Calculated effective hole mass, maximum zone-centre phonon frequency without LO shift, density and elastic constant C33 of 9 crystals that contain zirconium are given below. Method: PBE. Program: VASP 6.6.1.

```
crystal,hole mass (mₑ),"max. phonon at Γ, no LO shift (cm⁻¹)",density (g/cm³),C33 (GPa)
ZrHfGe2O8 (I-4m2),2.4,861.1,6.21,416.47
Zr2TiSiO8 (I-4m2),4.3,918.9,4.50,398.91
Zr2SiSnO8 (I-4m2),3.5,901.3,5.10,389.48
ZrSi5C6 (P31m),1.1,884.4,3.71,380.48
Zr3Si3N8 (R3),2.0,885.8,4.63,360.18
SrZrAl2O6 (P4/mmm),0.8,807.5,5.30,345.91
ZrHfGeO6 (P3m1),1.0,578.7,7.68,264.50
Zr2Rh2BiSb (R3m),0.4,209.3,9.18,204.15
Zr3PtS8 (R-3m),0.7,320.9,4.41,65.30
```

The table shows a tendency toward a larger effective hole mass in crystals with a higher elastic constant C33. Against the tendency: elastic constant C33 416.47 GPa for ZrHfGe2O8 and 398.91 GPa for Zr2TiSiO8, effective hole mass 2.4 mₑ and 4.3 mₑ. The effective hole mass of ZrHfGe2O8 is thus smaller despite its higher elastic constant C33.